The table holds the mean nearest-neighbour distance, minimum optical phonon frequency and net spin moment per atom of 6 crystals that contain copper. All values are my own calculations with PBE, run in VASP 6.6.1.

```
crystal       structure  mean nearest-neighbour distance (Å)  min. optical phonon at Γ (cm⁻¹)  net moment per atom (μB)
CoCu3             Fm-3m                                2.484                              173                       0.4
CoNiCu             I4mm                                2.465                              153                       0.7
CrCuAsBr            R3m                                2.414                               14                       0.8
FeCuSe2            P3m1                                2.380                               54                       0.9
LiMn2CuO4           P-1                                1.846                              -70                       1.0
MnCuSb     half-Heusler                                2.636                              145                       1.4
```

Of all entries, CoCu3 comes out with the highest minimum optical phonon frequency (173 cm⁻¹), while LiMn2CuO4 has the lowest (-70 cm⁻¹). There is a tendency for the minimum optical phonon frequency to be higher in crystals whose mean nearest-neighbour distance is larger, but it does not hold for every pair. An exception I find is CrCuAsBr, whose mean nearest-neighbour distance (2.414 Å) is larger than that of FeCuSe2 (2.380 Å) while its minimum optical phonon frequency (14 cm⁻¹) is lower than that of FeCuSe2 (54 cm⁻¹).

I list imaginary phonon frequencies as negative numbers in the table. Where one appears, the structure is not stable in the form given here.